Computed effective electron mass and density across crystals that contain oxygen

For 7 crystals that contain oxygen, the effective electron mass and density were calculated with LDA using Quantum ESPRESSO 7.5, and the results are given below.

```
crystal,electron mass (mₑ),density (g/cm³)
Mg4CdO5 (Immm),0.34,4.9
SrSnO2 (P4mm),0.36,6.2
Ba2SnO4 (I4/mmm),0.38,6.8
Ba2ZrSnO6 (P4/mmm),0.40,6.9
AsNO (I2_12_12_1),0.47,4.0
HfGeO4 (Pc),0.59,8.6
KYO2 (R-3m),0.65,4.4
```

The density ranges from 4.0 g/cm³ for AsNO to 8.6 g/cm³ for HfGeO4. The effective electron mass does not follow the density in any clear way here.